### Calculated mean nearest-neighbour distance and density of states near the Fermi level for crystals that contain phosphorus

For 11 crystals that contain phosphorus, the mean nearest-neighbour distance and density of states near the Fermi level were calculated with PBEsol. The calculations were done in ABINIT. The table shows the results.

<table>
<tr><th>crystal</th><th>structure</th><th>mean nearest-neighbour distance (Å)</th><th>DOS within 0.2 eV of the Fermi level (states/eV per atom)</th></tr>
<tr><td>InP3</td><td>R-3m</td><td>2.3179</td><td>0.13</td></tr>
<tr><td>AlB3P4</td><td>P3m1</td><td>2.0137</td><td>0.14</td></tr>
<tr><td>TaP</td><td>WC type</td><td>2.5177</td><td>0.14</td></tr>
<tr><td>BP</td><td>WC type</td><td>2.1736</td><td>0.30</td></tr>
<tr><td>Nb2PC</td><td>P6_3/mmc</td><td>2.2978</td><td>0.32</td></tr>
<tr><td>WP</td><td>NiAs type</td><td>2.4483</td><td>0.37</td></tr>
<tr><td>AlSbP2</td><td>P-4m2</td><td>2.4477</td><td>0.38</td></tr>
<tr><td>TaNbMoP3</td><td>P-6</td><td>2.4823</td><td>0.42</td></tr>
<tr><td>Ga2SbP</td><td>P4/mmm</td><td>2.7050</td><td>0.53</td></tr>
<tr><td>TlSb2P3</td><td>P-6m2</td><td>2.5534</td><td>0.57</td></tr>
<tr><td>In2SbP</td><td>P4/mmm</td><td>2.8819</td><td>0.57</td></tr>
</table>

When the mean nearest-neighbour distance is larger, the density of states near the Fermi level is usually higher too. One exception can be seen when TaP is compared with AlSbP2. TaP has the larger mean nearest-neighbour distance, 2.5177 Å against 2.4477 Å. But its density of states near the Fermi level is lower, 0.14 states/eV per atom against 0.38 states/eV per atom. InP3 has a mean nearest-neighbour distance of 2.3179 Å, and Nb2PC has 2.2978 Å. These are nearly the same. Their values of density of states near the Fermi level, 0.13 states/eV per atom and 0.32 states/eV per atom, are clearly different. A mean density of states near the Fermi level of 0.51 states/eV per atom is found for the 4 crystals that contain antimony. The remaining crystals give a mean of 0.26 states/eV per atom.